### Point defects in crystals that contain carbon: change in volume per atom, density of states near the Fermi level and substitution energy

Calculated with r2SCAN in VASP 6.6.1: change in volume per atom, density of states near the Fermi level and substitution energy of 14 point defects in crystals that contain carbon.

| crystal | crystal structure | defect | change in volume (%) | DOS within 0.4 eV of the Fermi level (states/eV per atom) | substitution energy (eV) |
|---|---|---|---|---|---|
| SrHfB2C2 | P-3m1 | O-doped, cell of 24 atoms | 5.24 | 0.204 | -0.7 |
| Ta3NbC4 | P-6m2 | Cl-doped, cell of 32 atoms | 3.65 | 0.364 | 3.1 |
| TiMoCN | P3m1 | Si-doped, cell of 32 atoms | 3.60 | 0.473 | 2.3 |
| TiTa3Al2C2 | P3m1 | Ge-doped, cell of 32 atoms | 3.60 | 0.355 | 5.4 |
| Hf2Ta2NbC5 | R3m | Pb-doped, cell of 30 atoms | 2.79 | 0.250 | 7.7 |
| Hf2SiC | Imm2 | O-doped, cell of 32 atoms | 1.67 | 0.548 | -3.4 |
| Hf3TiAl2C2 | P3m1 | Zr-doped, cell of 32 atoms | 1.32 | 0.308 | -0.1 |
| Zr2CS | P6_3/mmc | B-doped, cell of 32 atoms | 0.73 | 0.204 | 0.6 |
| TiC | rock salt | Ta-doped, cell of 32 atoms | 0.68 | 0.154 | 0.1 |
| TaNbCN | P3m1 | B-doped, cell of 36 atoms | 0.63 | 0.525 | 1.5 |
| Si5C | P-6m2 | As-doped, cell of 36 atoms | 0.61 | 0.152 | 0.2 |
| ZrHfCN | R3m | Sn-doped, cell of 28 atoms | 0.34 | 0.238 | 6.1 |
| TiNbC2 | R-3m | Mo-doped, cell of 28 atoms | 0.01 | 0.320 | 2.2 |
| ZrNb2CN2 | Immm | Ti-doped, cell of 30 atoms | -1.47 | 0.375 | 0.1 |

Of all entries, Pb-doped Hf2Ta2NbC5 shows the highest substitution energy (7.7 eV) and O-doped Hf2SiC the lowest (-3.4 eV). Across these crystals, change in volume per atom does not follow substitution energy in any clear way. Averaged over the 4 crystals that contain tantalum, the substitution energy comes to 4.4 eV. Over the others it comes to 0.7 eV. All defects here are neutral, and atoms are exchanged with the pure elements.